Point defects in crystals that contain oxygen: calculated maximum gap near the Fermi level and distance to the site's neighbours

This table collects LDA results for the maximum gap near the Fermi level and distance to the site's neighbours of 11 point defects in crystals that contain oxygen. I performed the calculations with VASP.

```
crystal	crystal structure	defect	max. gap near the Fermi level (eV)	mean distance to neighbours (Å)
CaMg3O8	R-3	Sr-doped, cell of 48 atoms	3.298	2.4150
SbPO5	C2/c	N-doped, cell of 28 atoms	1.890	1.6222
BaTiO3	Amm2	16.7% Ni, +1% biaxial strain in the (001) plane	0.964	1.9473
SrZrO3	cubic perovskite	Ta-doped, cell of 40 atoms	3.127	1.9885
AlInCu2O4	P2/m	12.5% As	0.262	2.4598
MgZnSi2O6	R3	Sb-doped, cell of 40 atoms	2.692	2.0827
BaSrO2	R-3m	Sc-doped, cell of 28 atoms	2.156	2.2198
Ba3W2O9	R-3c	K-doped, cell of 28 atoms	3.475	2.9223
CsAlO2	Fd-3m	F-doped, cell of 32 atoms	4.204	1.8572
BaZrO3	cubic perovskite	Ni-doped, cell of 35 atoms	1.945	1.9236
Ta2O5	Cmmm	25% Zr	2.275	2.0711
```

No consistent trend links the distance to the site's neighbours to the maximum gap near the Fermi level among these crystals. I find a similar distance to the site's neighbours for Sr-doped CaMg3O8 and AlInCu2O4 with 12.5% As, 2.4150 Å against 2.4598 Å, while the maximum gap near the Fermi level separates them clearly, 3.298 eV against 0.262 eV. F-doped CsAlO2 shows the largest maximum gap near the Fermi level in the table, 4.204 eV, while AlInCu2O4 with 12.5% As shows the smallest, 0.262 eV.